# Computed shear modulus and bulk modulus of crystals of space group Amm2

Listed here are 13 crystals of space group Amm2 with their shear modulus and bulk modulus. These are calculated values, obtained with PET-MAD-S 1.6 in UPET 0.3.1, not measurements. Unlike the other columns, the mean atomic mass was not calculated but simply taken from the formula.

```
crystal      shear modulus (GPa)  mean atomic mass (u)  bulk modulus (GPa)
La2Mg3Cd5                     15                    91                51.0
Al2Ga2SbAs3                   36                    67                63.1
Mg3Cu5                        37                    49                82.5
ZrTi2TaSi8                    95                    49               135.8
ZrMoSi3Ge                    101                    57               143.8
NbAlRu                        72                    74               183.4
WMoSi3Ge                     162                    73               191.3
Zr3Hf3C2N4                   152                    74               210.3
Hf3Ti2NbN6                   129                    67               232.2
TaNb4C3N2                    136                    62               248.3
PtRu2W                       160                   145               281.1
TiVWN3                       234                    54               305.8
V2W5N7                       148                    80               331.6
```

The highest bulk modulus in the table belongs to V2W5N7 (331.6 GPa). The lowest bulk modulus belongs to La2Mg3Cd5 (51.0 GPa). As a rule, crystals with a higher bulk modulus also have a higher shear modulus, though the tendency is not strict. One exception is TaNb4C3N2. Its bulk modulus is higher than that of WMoSi3Ge (248.3 GPa against 191.3 GPa), yet its shear modulus is lower (136 GPa against 162 GPa). Another case that does not follow the tendency involves V2W5N7 and PtRu2W. With 331.6 GPa, the bulk modulus of V2W5N7 is higher than the 281.1 GPa of PtRu2W, while the shear modulus of V2W5N7 is lower, 148 GPa against 160 GPa.